Density of states near the Fermi level and surface energy across films with (010) faces

GPAW calculations at the PBEsol level gave the density of states near the Fermi level and surface energy of the 13 films with (010) faces listed here.

\begin{tabular}{lrrrr}
\hline
crystal & crystal structure & film & DOS within 0.2 eV of the Fermi level (states/eV per atom) & surface energy (J/m²) \\
\hline
NbMo(010) & Cmmm & 11.4 Å & 0.838 & 2.74 \\
LiAuAsCl(010) & Pmmn & 14.3 Å & 0.161 & 0.46 \\
TiNbO4(010) & Cmmm & 10.1 Å & 0.569 & 0.61 \\
CrMo(010) & Cmmm & 8.5 Å & 1.074 & 3.07 \\
Ti2Si3Ge(010) & P2/c & 8.3 Å & 0.563 & 1.70 \\
Mo2Si3Ge(010) & Amm2 & 4.6 Å & 0.686 & 2.21 \\
NiPdGe2(010) & Pmn2\_1 & 5.6 Å & 0.656 & 1.58 \\
TaNbVC3(010) & Imm2 & 4.4 Å & 0.437 & 1.80 \\
Pt2Te3Se(010) & Cm & 8.0 Å & 0.619 & 0.92 \\
Al2RuN3(010) & Pmmn & 6.2 Å & 0.568 & 1.41 \\
MoP2(010) & Cmc2\_1 & 16.7 Å & 0.240 & 1.58 \\
Si2Ge2SnC(010) & Imm2 & 5.8 Å & 0.348 & 1.03 \\
Zr2ZnNiGe2(010) & Immm & 7.7 Å & 0.671 & 2.10 \\
\hline
\end{tabular}

Surface energy and density of states near the Fermi level mostly rise together here. MoP2(010) runs against this: its surface energy is higher than that of TiNbO4(010) (1.58 J/m² against 0.61 J/m²), but its density of states near the Fermi level is lower (0.240 states/eV per atom against 0.569 states/eV per atom). The 4 crystals that contain molybdenum have a mean surface energy of 2.40 J/m², the others one of 1.29 J/m².